Here we look at 7 films with (010) faces that contain silicon. For each one, PBE calculations in Quantum ESPRESSO 7.5 gave the mean nearest-neighbour distance, density of states near the Fermi level and work function shown in the table.

```
crystal,crystal structure,film,mean nearest-neighbour distance (Å),DOS within 0.2 eV of the Fermi level (states/eV per atom),work function (eV)
ZrHfCo4Si4(010),C2/m,3.7 Å,2.32,0.9,4.7
NiPtSiGe(010),P2_1/m,7.2 Å,2.33,0.6,4.7
CoAuSi2(010),Pmn2_1,11.0 Å,2.34,0.3,4.8
HfSi(010),Pnma,5.7 Å,2.54,0.4,3.8
ZrHfSi2(010),P2_1/m,7.6 Å,2.55,0.5,3.6
WMoSi4(010),Pmmn,11.8 Å,2.56,0.4,4.5
Ca4AgHgSi2(010),–,"8 Å, Hg at the surface",2.86,0.6,3.0
```

There is a clear tendency in the table. Crystals whose mean nearest-neighbour distance is larger usually have a work function that is smaller. ZrHfCo4Si4(010) and CoAuSi2(010) break the rule: CoAuSi2(010) has a larger mean nearest-neighbour distance (2.34 Å against 2.32 Å) and still a larger work function (4.8 eV against 4.7 eV).